Crystals of space group I4_1/amd: mean nearest-neighbour distance, density, band gap and effective hole mass

This screening covers 9 crystals of space group I4_1/amd. For each crystal, the mean nearest-neighbour distance, density, band gap and effective hole mass were computed at the PBE level using VASP 6.6.1.

| crystal | mean nearest-neighbour distance (Å) | density (g/cm³) | band gap (eV) | hole mass (mₑ) |
|---|---|---|---|---|
| YAlN2 | 2.05 | 4.96 | 1.157 | 0.430 |
| BaCu2O2 | 2.01 | 5.80 | 1.434 | 0.962 |
| TaBO4 | 1.58 | 7.80 | 3.455 | 1.886 |
| LuAlN2 | 2.05 | 8.47 | 1.374 | 0.400 |
| NaReS4 | 2.28 | 3.20 | 0.436 | 0.674 |
| CaCu2O2 | 1.95 | 4.85 | 1.587 | 0.636 |
| YInN2 | 2.33 | 6.88 | 1.105 | 0.652 |
| YGaN2 | 2.06 | 6.10 | 1.655 | 0.527 |
| CsReS4 | 2.44 | 3.39 | 1.165 | 1.103 |

The data give no sign of a systematic connection between density and effective hole mass. Of all crystals listed, TaBO4 has the largest effective hole mass (1.886 mₑ). LuAlN2 has the smallest effective hole mass (0.400 mₑ).